The ionisation energy, band gap and surface energy relative to the bulk and H2 of films with (11-20) faces that contain germanium

Using Quantum ESPRESSO with PBE, the ionisation energy, band gap and surface energy relative to the bulk and H2 were calculated for 9 films with (11-20) faces that contain germanium, and the results are gathered in the table.

```
crystal          crystal structure              film  ionisation energy (eV)  band gap (eV)  surface energy against bulk and H2 (J/m²)
SiGe3(11-20)                  P3m1   4.0 Å, H-capped                   5.463          2.585                                        0.2
Si3GeSn2(11-20)               P3m1   4.2 Å, H-capped                   5.016          1.905                                        0.2
Ge(11-20)                 P6_3/mmc   6.1 Å, H-capped                   4.969          1.878                                        0.3
Si3Ge(11-20)                  P3m1   7.8 Å, H-capped                   4.858          1.695                                        0.2
Si2Ge(11-20)                  P3m1   5.9 Å, H-capped                   4.807          1.528                                        0.1
Si2Ge3Sn(11-20)               P3m1   6.1 Å, H-capped                   4.746          1.350                                        0.2
SiGe(11-20)               wurtzite  11.9 Å, H-capped                   4.531          1.165                                        0.2
Ge3Sn(11-20)                  P3m1   8.4 Å, H-capped                   4.658          0.972                                        0.3
SiGeSn2(11-20)                P3m1   8.6 Å, H-capped                   4.575          0.886                                        0.1
```

There is a general trend for the ionisation energy to be higher where the band gap is larger. SiGe(11-20) does not fit this tendency: its band gap is larger than that of Ge3Sn(11-20) (1.165 eV against 0.972 eV), yet its ionisation energy is lower (4.531 eV against 4.658 eV). At one end of the range sits SiGe3(11-20), with an ionisation energy of 5.463 eV. At the other end is SiGe(11-20), with 4.531 eV.